**Crystals that contain arsenic, with calculated Debye temperature, band gap and estimated Vickers hardness**

The data cover 8 crystals that contain arsenic. Their Debye temperature, band gap and estimated Vickers hardness were computed in VASP 6.6.1 at the PBEsol level.

| crystal | structure | elastic Debye temperature (K) | band gap (eV) | estimated Vickers hardness (GPa) |
|---|---|---|---|---|
| BSi2As | I-42d | 621.4 | 0.0 | 12.57 |
| Al4AsN3 | P-43m | 619.1 | 0.0 | 10.39 |
| Ga3AsP2 | P3m1 | 395.2 | 1.2 | 7.52 |
| Al3In2As4P | Imm2 | 321.9 | 1.0 | 5.22 |
| Ga2InAs3 | P3m1 | 288.0 | 0.0 | 5.21 |
| GaIn5As3P3 | P3m1 | 271.1 | 0.0 | 4.52 |
| Al3InSb3As | R3m | 267.3 | 0.5 | 4.22 |
| Al2In2Sb3As | Cmm2 | 242.3 | 0.2 | 3.89 |

A mean band gap of 0.7 eV holds for the 3 crystals that contain phosphorus. The remaining crystals give a mean of 0.1 eV. These data show no clear dependence of the Debye temperature on the band gap.